Results for point defects in crystals that contain nickel: substitution energy, distance to the site's neighbours and change in volume per atom

The table below holds the substitution energy, distance to the site's neighbours and change in volume per atom of 7 point defects in crystals that contain nickel. All values were calculated with PET-OMAD-S in UPET 0.3.1.

| crystal | crystal structure | defect | substitution energy (eV) | mean distance to neighbours (Å) | change in volume (%) |
|---|---|---|---|---|---|
| ZrAlNi | P-62m | Hf-doped, cell of 27 atoms | 0.03 | 2.84 | -0.205 |
| TiCoNiSi3 | R3m | Sc-doped, −1% biaxial strain in the (0001) plane, cell of 24 atoms | 0.52 | 2.63 | 0.958 |
| TiNiSi2 | Pmmm | Nb-doped, cell of 32 atoms | 0.57 | 2.64 | 0.765 |
| GaNi | CsCl type | Cd-doped, cell of 32 atoms | 0.81 | 2.61 | 1.455 |
| Ni3Pd2Pt3Si4 | Pm | Ge-doped, cell of 24 atoms | 0.83 | 2.46 | 1.049 |
| InNi | P6/mmm | Ag-doped, cell of 36 atoms | 1.48 | 2.61 | -0.297 |
| Ni4SiGe | Pmn2_1 | Bi-doped, cell of 24 atoms | 3.09 | 2.62 | 5.031 |

Where the substitution energy is higher, the distance to the site's neighbours is mostly smaller. An exception is Bi-doped Ni4SiGe: its substitution energy is higher than that of Ge-doped Ni3Pd2Pt3Si4 (3.09 eV against 0.83 eV), yet its distance to the site's neighbours is larger (2.62 Å against 2.46 Å). At the extremes of substitution energy stand Bi-doped Ni4SiGe with 3.09 eV and Hf-doped ZrAlNi with 0.03 eV.

The defects are neutral, and their energies refer to atoms exchanged with the pure elements.